### Calculated ionisation energy, electron affinity and minimum direct gap of films with (010) faces that contain sulfur

This memo reports the ionisation energy, electron affinity and minimum direct gap of 11 films with (010) faces that contain sulfur. All values were calculated with LDA using VASP 6.6.1. The calculations were performed on structures that had been relaxed beforehand with PBEsol.

| crystal | crystal structure | film | ionisation energy (eV) | electron affinity (eV) | minimum direct gap (eV) |
|---|---|---|---|---|---|
| Cu2GeS3(010) | Cc | 11.1 Å | 5.28 | 4.8 | 0.4 |
| Ge5Te2Se2S(010) | Cm | 8.0 Å | 4.93 | 4.5 | 0.7 |
| Ge3TeSeS(010) | Cm | 7.9 Å | 5.02 | 4.3 | 0.9 |
| Ge2TeS(010) | Cm | 8.0 Å | 5.03 | 4.3 | 0.8 |
| Pb5SeS4(010) | Immm | 8.9 Å | 4.63 | 3.9 | 0.7 |
| AlAgSeS(010) | Cc | 4.1 Å | 6.32 | 3.9 | 2.7 |
| LiGaS2(010) | Pna2_1 | 11.8 Å | 6.55 | 3.8 | 2.8 |
| PbSO3(010) | P2_1/m | 10.6 Å | 6.45 | 3.4 | 3.0 |
| Pb3SeS2(010) | Immm | 6.0 Å | 4.60 | 3.3 | 1.3 |
| GePbSeS(010) | Pmn2_1 | 11.5 Å | 3.86 | 3.3 | 0.8 |
| Na2SO4(010) | Fddd | 12.2 Å | 6.75 | 2.5 | 4.3 |

- The largest minimum direct gap in the table belongs to Na2SO4(010) (4.3 eV). The smallest belongs to Cu2GeS3(010) (0.4 eV).
- A tendency is apparent: where the minimum direct gap is larger, the electron affinity is usually smaller.
- One exception is AlAgSeS(010), compared with GePbSeS(010). Although the minimum direct gap of AlAgSeS(010) is larger (2.7 eV against 0.8 eV), its electron affinity (3.9 eV) is larger than that of GePbSeS(010) (3.3 eV).
- A mean minimum direct gap of 0.7 eV is obtained for the 5 crystals that contain germanium, against 2.5 eV for all others.